Calculated mean nearest-neighbour distance, density and formation energy of crystals of space group I4/mmm that contain fluorine

Using SevenNet at the SevenNet-l3i5 level, the mean nearest-neighbour distance, density and formation energy were computed for 9 crystals of space group I4/mmm that contain fluorine, and the table below reports them.

<table>
<tr><th>crystal</th><th>mean nearest-neighbour distance (Å)</th><th>density (g/cm³)</th><th>formation energy (eV/atom)</th></tr>
<tr><td>NaLi2F3</td><td>2.03</td><td>2.523</td><td>-2.8485</td></tr>
<tr><td>Na3Li2F5</td><td>2.09</td><td>2.588</td><td>-2.8056</td></tr>
<tr><td>K2ZnF4</td><td>2.23</td><td>3.200</td><td>-2.6673</td></tr>
<tr><td>Mg3In2O5F2</td><td>2.08</td><td>4.305</td><td>-1.9325</td></tr>
<tr><td>Cs2AgF4</td><td>2.47</td><td>4.827</td><td>-2.1472</td></tr>
<tr><td>Cs2CuF4</td><td>2.32</td><td>4.846</td><td>-2.2864</td></tr>
<tr><td>Sr2Ti2As2OF2</td><td>2.40</td><td>4.851</td><td>-2.4110</td></tr>
<tr><td>Cs2AuF4</td><td>2.46</td><td>5.718</td><td>-2.0115</td></tr>
<tr><td>Ba3In2O5F2</td><td>2.38</td><td>6.044</td><td>-2.5028</td></tr>
</table>

The highest density in this set belongs to Ba3In2O5F2 (6.044 g/cm³), and the lowest density belongs to NaLi2F3 (2.523 g/cm³). For most pairs of crystals in the table, the one whose mean nearest-neighbour distance is larger also has the higher density. Not every pair fits the tendency. The mean nearest-neighbour distance of Cs2AgF4 (2.47 Å) is larger than that of Ba3In2O5F2 (2.38 Å), but the density of Cs2AgF4, 4.827 g/cm³, is lower than the 6.044 g/cm³ found for Ba3In2O5F2. The 3 crystals that contain caesium have a mean density of 5.130 g/cm³, while the remaining crystals average 3.918 g/cm³.